## Calculated mean nearest-neighbour distance and effective electron mass of crystals that contain sodium

r2SCAN calculations in the unnamed code give the mean nearest-neighbour distance and effective electron mass shown below for 10 crystals that contain sodium.

```
crystal       structure  mean nearest-neighbour distance (Å)  electron mass (mₑ)
NaAsSe2            R-3m                                 2.79                0.17
CsNaPdI2Br4       I-4m2                                 2.84                0.18
NaBi4IO6         P6/mmm                                 2.35                0.35
K4Na4ICl3O2        Amm2                                 2.47                0.43
NaHf2BiO6            R3                                 2.11                0.58
Na2La2Ti3O10     I4/mmm                                 2.00                0.64
NaLaZrTiO6         P2/m                                 2.09                0.77
NaAuRe2O8           I-4                                 1.86                0.83
Na6CuAuO4          Cmmm                                 2.09                1.38
Na2MoO4          spinel                                 1.95                4.83
```

Broadly, a crystal with a larger effective electron mass has a smaller mean nearest-neighbour distance. This does not hold for Na6CuAuO4 and Na2La2Ti3O10. Although Na6CuAuO4 has the larger effective electron mass (1.38 mₑ against 0.64 mₑ), its mean nearest-neighbour distance of 2.09 Å is larger than the 2.00 Å of Na2La2Ti3O10. Values of mean nearest-neighbour distance run from 1.86 Å (NaAuRe2O8) up to 2.84 Å (CsNaPdI2Br4).